### Crystals of three elements: calculated minimum optical phonon frequency and mean nearest-neighbour distance

The following table summarises the minimum optical phonon frequency and mean nearest-neighbour distance obtained so far for 11 crystals of three elements. Every value comes from a calculation with PBE, run in GPAW.

```
crystal          structure  min. optical phonon at Γ (cm⁻¹)  mean nearest-neighbour distance (Å)
TaAlO4                Cmmm                           104.32                                 1.96
SnSiO3    cubic perovskite                           −90.76                                 2.01
Ca3BeF8               Cmmm                          −218.88                                 2.07
Ta3NbC4              Pm-3m                           145.98                                 2.24
LiInS2                P3m1                            60.78                                 2.44
CdSiAs2              I-42d                            46.66                                 2.47
Al3InAs4             P-4m2                            57.46                                 2.51
Al2SbAs               P3m1                            56.30                                 2.54
Hg2SeS               P-4m2                            21.85                                 2.64
AgInTe2              I-42d                            31.16                                 2.82
KLiTe2            P6_3/mmc                           −40.78                                 3.05
```

No consistent trend links the mean nearest-neighbour distance to the minimum optical phonon frequency across these crystals. Of all the entries, Ta3NbC4 shows the highest minimum optical phonon frequency, namely 145.98 cm⁻¹, and Ca3BeF8 the lowest, namely −218.88 cm⁻¹.

This table reports the computed phonon frequencies, with imaginary frequencies given as negative numbers. Any such value indicates that the structure is not stable in its present form.